Here are 8 crystals of space group P4/nmm, and for each one we've got the formation energy and lattice parameter a, computed with r2SCAN+D3(BJ) using the unnamed plane-wave code.

<table>
<tr><th>crystal</th><th>formation energy (eV/atom)</th><th>a (Å)</th></tr>
<tr><td>LaBiS2O</td><td>-2.03</td><td>4.028</td></tr>
<tr><td>YBiS2O</td><td>-2.01</td><td>3.900</td></tr>
<tr><td>LuBiS2O</td><td>-1.94</td><td>3.855</td></tr>
<tr><td>ScBiS2O</td><td>-1.82</td><td>3.777</td></tr>
<tr><td>BiBrO</td><td>-1.37</td><td>3.918</td></tr>
<tr><td>ZnCuSn2O4</td><td>-1.13</td><td>3.812</td></tr>
<tr><td>CaGaN</td><td>-0.92</td><td>3.537</td></tr>
<tr><td>CaGaC</td><td>0.24</td><td>3.620</td></tr>
</table>

The range of formation energy runs from -2.03 eV/atom for LaBiS2O up to 0.24 eV/atom for CaGaC. Crystals with a larger lattice parameter a mostly have a lower formation energy. One exception is BiBrO against LuBiS2O: BiBrO has the larger lattice parameter a (3.918 Å versus 3.855 Å), but its formation energy is higher, -1.37 eV/atom versus -1.94 eV/atom. The 5 crystals that contain bismuth have a mean formation energy of -1.83 eV/atom, the rest -0.60 eV/atom. Formation energy decreases step by step as one element moves down its group: ScBiS2O -1.82 eV/atom, YBiS2O -2.01 eV/atom, LaBiS2O -2.03 eV/atom.